Here we consider 12 crystals of space group R-3m and report their net spin moment per atom, Fermi velocity and density of states near the Fermi level, which were calculated at the LDA level with SIESTA. The crystal structures entering these calculations had been relaxed with PBEsol in a prior step. The mean atomic mass simply reflects the formula of each crystal and is not a calculated result.

| crystal | net moment per atom (μB) | mean Fermi velocity (×10⁵ m/s) | DOS within 0.2 eV of the Fermi level (states/eV per atom) | mean atomic mass (u) |
|---|---|---|---|---|
| NiPt | 0.477 | 3.2 | 1.591 | 126.89 |
| TaCrN2 | 0.438 | 5.4 | 0.482 | 65.24 |
| Fe3Ni | 1.989 | 2.8 | 1.100 | 56.56 |
| NiPd | 0.525 | 2.8 | 1.649 | 82.56 |
| FeNi | 1.523 | 3.4 | 0.962 | 57.27 |
| MnCoS2 | 1.084 | 2.9 | 0.787 | 44.50 |
| CoNi | 1.097 | 3.4 | 1.092 | 58.81 |
| CoRu | 0.000 | 4.0 | 1.401 | 80.00 |
| FePd | 1.570 | 3.9 | 0.853 | 81.13 |
| Co3Pd | 1.311 | 2.9 | 1.145 | 70.80 |
| NbCrN2 | 0.459 | 4.9 | 0.515 | 43.23 |
| CoNiRu2 | 0.175 | 3.4 | 1.343 | 79.94 |

In most cases, a crystal with a higher mean atomic mass than another also has a higher density of states near the Fermi level. Not every pair follows this pattern. Although TaCrN2 has a higher mean atomic mass than Fe3Ni, 65.24 u versus 56.56 u, its density of states near the Fermi level of 0.482 states/eV per atom is lower than that of Fe3Ni, which is 1.100 states/eV per atom. If we separate the 6 crystals that contain nickel from the rest, their mean density of states near the Fermi level is 1.290 states/eV per atom, against 0.864 states/eV per atom for the others.